Films that contain phosphorus: band gap, work function and surface energy

Values of band gap, work function and surface energy for 9 films that contain phosphorus follow. They were calculated with PBEsol in Quantum ESPRESSO.

```
crystal         crystal structure    film  band gap (eV)  work function (eV)  surface energy (J/m²)
NbMnP2(10-10)               P-3m1   5.6 Å           0.00               4.931                    1.8
NbP2(100)                    C2/m  15.4 Å           0.00               3.716                    2.4
BaNiAgP2(100)               I-4m2   6.2 Å           0.00               3.302                    0.6
In2SbP(11-20)                R-3m   3.9 Å           0.00               4.641                    0.5
KNi2Sb2P2(100)               Immm  15.7 Å           0.00               3.930                    0.9
WP(10-10)                wurtzite   7.8 Å           0.00               4.747                    0.0
MoP2(010)                  Cmc2_1  16.7 Å           0.00               4.848                    1.6
Rh2P(111)            antifluorite   9.5 Å           0.00               4.620                    1.9
GaAlP2(001)                  Pmmn   7.2 Å           0.00               5.146                    0.6
```

No clear link between work function and surface energy appears in these data. In2SbP(11-20) and Rh2P(111) have nearly the same work function (4.641 eV and 4.620 eV) but a clearly different surface energy (0.5 J/m² and 1.9 J/m²). Of all entries, NbP2(100) has the highest surface energy and WP(10-10) the lowest surface energy, at 2.4 J/m² and 0.0 J/m².